# Crystals that contain gold: density and mean nearest-neighbour distance

Table lists 9 crystals that contain gold with density and mean nearest-neighbour distance, calculated with SevenNet-0 in SevenNet. The mean atomic mass needs no calculation and is given from the formula.

| crystal | density (g/cm³) | mean nearest-neighbour distance (Å) | mean atomic mass (u) |
|---|---|---|---|
| K2GaAuCl6 (Fm-3m) | 3.47 | 2.69 | 55.8 |
| V3Au (Pm-3n) | 9.99 | 2.51 | 87.4 |
| MgAu (CsCl type) | 10.16 | 2.86 | 110.6 |
| In2Ni3Au (I4mm) | 10.20 | 2.55 | 100.4 |
| CaCuAuSn2 (P2/c) | 7.65 | 2.77 | 107.6 |
| AuBO2 (P3m1) | 9.64 | 1.65 | 59.9 |
| LuAu (CsCl type) | 14.02 | 3.06 | 186.0 |
| Cs2NaAuCl6 (I4/mmm) | 3.51 | 2.71 | 69.8 |
| InAg2Au (P4/mmm) | 11.57 | 2.97 | 131.9 |

Range of mean nearest-neighbour distance: from 1.65 Å for AuBO2 to 3.06 Å for LuAu. Crystals with a larger mean nearest-neighbour distance mostly have a higher mean atomic mass as well. K2GaAuCl6 vs V3Au: the mean nearest-neighbour distance of K2GaAuCl6 is larger (2.69 Å vs 2.51 Å), its mean atomic mass lower (55.8 u vs 87.4 u). Contrary to the trend.

Caveat: some of these crystals exist only on paper, and calculations of this kind do not show which of them can be made.